I ran PET-OMAD-S calculations in UPET on 15 crystals of space group P6_3/mmc, and the table below collects their mean nearest-neighbour distance and density.

| crystal | mean nearest-neighbour distance (Å) | density (g/cm³) |
|---|---|---|
| Pd2Ge | 2.568 | 10.8 |
| Ti3AlC2 | 2.216 | 4.3 |
| AlTlS2 | 2.608 | 6.1 |
| AlAgO2 | 1.963 | 6.3 |
| Zr2TlC | 2.504 | 9.2 |
| RbAuTe | 3.059 | 6.9 |
| Nb2AsC | 2.325 | 8.1 |
| VN | 2.038 | 6.4 |
| In2Pt3 | 2.745 | 14.6 |
| InGeB | 2.454 | 5.9 |
| CsMgCl3 | 2.713 | 3.2 |
| InAuO2 | 2.070 | 9.7 |
| TaCo2 | 2.470 | 13.6 |
| InCuO2 | 1.912 | 6.4 |
| Ti2InC | 2.330 | 6.3 |

There is no evident trend connecting the mean nearest-neighbour distance with the density in these data. The largest mean nearest-neighbour distance in the table belongs to RbAuTe, at 3.059 Å, and the smallest to InCuO2, at 1.912 Å. With mean nearest-neighbour distances of 2.745 Å and 2.713 Å, In2Pt3 and CsMgCl3 are almost alike. Their densities, 14.6 g/cm³ and 3.2 g/cm³, are not.